The table holds calculated shear modulus and formation energy of 16 crystals that contain barium. Method: MACE-MPA-0. Program: MACE.

```
crystal            structure  shear modulus (GPa)  formation energy (eV/atom)
Ba2TiTaO6             P4/mmm                 86.6                      -3.153
BaSrTiNbO6            P4/nmm                 88.7                      -3.091
BaSrZrSnO6          P4_2/mmc                 83.7                      -2.853
BaCaNb2O6              Fm-3m                 68.7                      -2.846
BaSrGe2O6              Fm-3m                111.4                      -2.262
BaS                rock salt                 25.6                      -2.085
BaSn2PbO6               Amm2                 67.2                      -1.927
BaSn2PbO6              Fm-3m                 79.3                      -1.924
BaSrCu2O4               Amm2                 35.0                      -1.796
BaTiSe3     cubic perovskite                 21.1                      -1.420
Ba3ZnP2Te             P4/mmm                 17.4                      -1.092
BaCd3S4                Pm-3m                 22.9                      -0.727
Ba3LaPb2                Immm                 11.5                      -0.439
KBaFe4As4               C2/m                 35.2                      -0.404
BaCaAl8                 Cmmm                 26.6                      -0.208
BaZrAl8                 C2/m                 27.0                      -0.131
```

Sorted by shear modulus, the crystals show a mostly falling formation energy. A crystal with a higher shear modulus usually has a lower formation energy. BaZrAl8 and Ba3ZnP2Te break the trend. The shear modulus is higher for BaZrAl8 (27.0 GPa) than for Ba3ZnP2Te (17.4 GPa). The formation energy is higher for BaZrAl8 (-0.131 eV/atom) than for Ba3ZnP2Te (-1.092 eV/atom). For the 8 crystals that contain oxygen, the shear modulus averages 77.6 GPa. For the remaining crystals it averages 23.4 GPa. For BaSrCu2O4 and KBaFe4As4, the shear modulus is close: 35.0 GPa and 35.2 GPa. The formation energy, however, is -1.796 eV/atom for BaSrCu2O4 and -0.404 eV/atom for KBaFe4As4.